**Distance to the site's neighbours and change in volume per atom for a set of point defects in crystals that contain indium**

LDA calculations performed in Quantum ESPRESSO provide the distance to the site's neighbours and change in volume per atom of the 7 point defects in crystals that contain indium collected here.

| crystal | crystal structure | defect | mean distance to neighbours (Å) | change in volume (%) |
|---|---|---|---|---|
| Sc2AlInN4 | P2/m | Sr-doped, −0.5% biaxial strain in the (001) plane, cell of 32 atoms | 2.31 | 1.649 |
| In2Ge2O7 | C2/m | 25% Si | 1.63 | −2.577 |
| AlIn3N4 | P3m1 | C-doped, cell of 32 atoms | 2.12 | 0.373 |
| AlInO3 | R3c | Ga-doped, cell of 40 atoms | 2.03 | −1.066 |
| AlInSbN | R3m | 14.3% Se | 2.40 | 5.399 |
| GaIn2P3 | P3m1 | 16.7% Si | 2.48 | 1.230 |
| InSb | I-4m2 | 25% Sn, +1% biaxial strain in the (001) plane | 2.86 | 2.377 |

- With 2.86 Å, InSb with 25% Sn has the largest distance to the site's neighbours of all entries, whereas the distance to the site's neighbours of In2Ge2O7 with 25% Si, 1.63 Å, is the smallest.
- Change in volume per atom and distance to the site's neighbours are positively correlated in this set: crystals whose change in volume per atom is larger mostly have a larger distance to the site's neighbours.
- Compared with GaIn2P3 with 16.7% Si, Sr-doped Sc2AlInN4 combines a larger change in volume per atom (1.649 % versus 1.230 %) with a smaller distance to the site's neighbours (2.31 Å versus 2.48 Å), contrary to the tendency stated above.